**Computed band gap on the k-point mesh and maximum atomic spin moment of crystals of space group P4/nmm**

We calculated the band gap on the k-point mesh and maximum atomic spin moment of 8 crystals of space group P4/nmm. The method was r2SCAN, and the program was VASP 6.6.1. The results are in the table. The geometries came from an earlier relaxation with PBE+U. Zero stands for any gap under 0.1 eV. No calculation was needed for the mean atomic mass. The formula fixed it.

```
crystal    mean atomic mass (u)  gap on the k-point mesh (eV)  max. spin moment of an atom (μB)
LiNi2SbO4                    39                          0.00                               0.9
CsRbV2F8                     39                          0.97                               1.8
LiLaCrO4                     37                          0.00                               2.0
NaCo2SbO4                    41                          1.20                               2.6
LiCo2BiO4                    50                          0.62                               2.6
Na2MnGeO5                    28                          1.37                               2.7
CsRbCo2F8                    41                          1.29                               3.2
LiFePd2O4                    42                          1.00                               3.9
```

A larger band gap on the k-point mesh generally went with a larger maximum atomic spin moment. This was a tendency, not a strict rule. An exception appeared with Na2MnGeO5. Its band gap on the k-point mesh of 1.37 eV exceeded the 1.00 eV of LiFePd2O4. Its maximum atomic spin moment of 2.7 μB was nonetheless smaller than that of LiFePd2O4, which was 3.9 μB. The maximum atomic spin moment ranged from 0.9 μB for LiNi2SbO4 to 3.9 μB for LiFePd2O4.